The table lists elastic constant C12, elastic constant C33, effective electron mass and elastic constant C13 for 6 crystals of space group P3m1 that contain sulfur. All values were calculated with PBE in CP2K.

| crystal | C12 (GPa) | C33 (GPa) | electron mass (mₑ) | C13 (GPa) |
|---|---|---|---|---|
| ZnHgS2 | 42.93 | 115.03 | 0.06 | 38 |
| Zn2SeS | 46.37 | 122.55 | 0.13 | 35 |
| CdZnS2 | 44.72 | 110.33 | 0.14 | 39 |
| LiInS2 | 30.60 | 45.33 | 0.18 | 16 |
| LiAlS2 | 36.68 | 53.80 | 0.27 | 18 |
| Pb2SeS | 49.64 | 50.16 | 0.28 | 11 |

There is a tendency here. Crystals with a higher elastic constant C33 usually have a smaller effective electron mass. Zn2SeS goes against this: its elastic constant C33 is higher than that of ZnHgS2 (122.55 GPa against 115.03 GPa), yet its effective electron mass is larger (0.13 mₑ against 0.06 mₑ).